### Calculated density and band gap of crystals that contain oxygen

Calculations with PBEsol in the unnamed code were carried out for 14 crystals that contain oxygen, and the resulting density and band gap are tabulated below. No calculation is needed for the mean atomic mass, which is determined by the formula of each crystal.

```
crystal                    density (g/cm³)  band gap (eV)  mean atomic mass (u)
SiO2 (P6_422)                          2.4           5.55                 20.03
CaO (P4/nmm)                           3.4           3.25                 28.04
NiO2 (Cm)                              4.6           1.03                 30.23
Ga2O3 (Cc)                             4.7           2.42                 37.49
SrFeO3 (cubic perovskite)              5.9           0.00                 38.29
CuO (Cccm)                             6.2           0.00                 39.77
Cu3O2 (I4/mmm)                         6.5           0.00                 44.53
CaWO4 (I4_1/a)                         6.2           4.09                 47.99
CuRhO2 (R-3m)                          7.2           0.71                 49.61
SnO2 (P6_422)                          3.7           1.95                 50.24
SrO (Pm)                               5.2           3.14                 51.81
Bi2SiO5 (Cmc2_1)                       7.9           2.70                 65.75
BiBrO (P4/nmm)                         8.0           2.08                101.63
Ta2SeO (P4/mmm)                       12.7           0.00                114.22
```

- Crystals with a higher density are generally found to have a higher mean atomic mass as well, although the trend is not followed in every case.
- The trend does not hold for SrFeO3 and SnO2: although SrFeO3 has the higher density of the two (5.9 g/cm³ against 3.7 g/cm³), its mean atomic mass of 38.29 u is lower than the 50.24 u of SnO2.
- The lower density of SnO2 compared with SrFeO3 is accounted for entirely by the room its atoms take up, with a volume per atom of 22.6 Å³ against 10.8 Å³. The heavier atoms of SnO2 are outweighed by this difference in volume.